## Calculated density of states near the Fermi level and surface energy: films that contain zirconium

Calculations with PBEsol in VASP gave density of states near the Fermi level and surface energy for 11 films that contain zirconium. The table collects the results.

```
crystal,crystal structure,film,DOS within 0.2 eV of the Fermi level (states/eV per atom),surface energy (J/m²)
Zr3Cd(111),Cu3Au type,5.1 Å,1.480,1.68
Zr2Si(101),I4/mcm,10.3 Å,0.789,2.18
ZrHfCu(100),I4mm,9.5 Å,0.972,2.15
ZrCuSn2(100),P4/nmm,6.2 Å,0.828,1.44
ZrNb2CN2(001),I4/mmm,6.7 Å,0.328,1.39
ZrTi2NbN4(11-20),R3m,6.1 Å,0.529,2.75
ZrHf2C3(010),Immm,9.3 Å,0.158,1.94
Zr4CN(100),Cmmm,7.6 Å,0.763,2.34
ZrRuP(10-10),P-62m,11.1 Å,0.691,2.58
ZrGa3(100),I4/mmm,9.7 Å,0.598,1.71
ZrHfSi2(010),P2_1/m,5.6 Å,0.411,2.06
```

The surface energy ranges from 1.39 J/m² for ZrNb2CN2(001) to 2.75 J/m² for ZrTi2NbN4(11-20). No clear link between the density of states near the Fermi level and the surface energy appears in these data.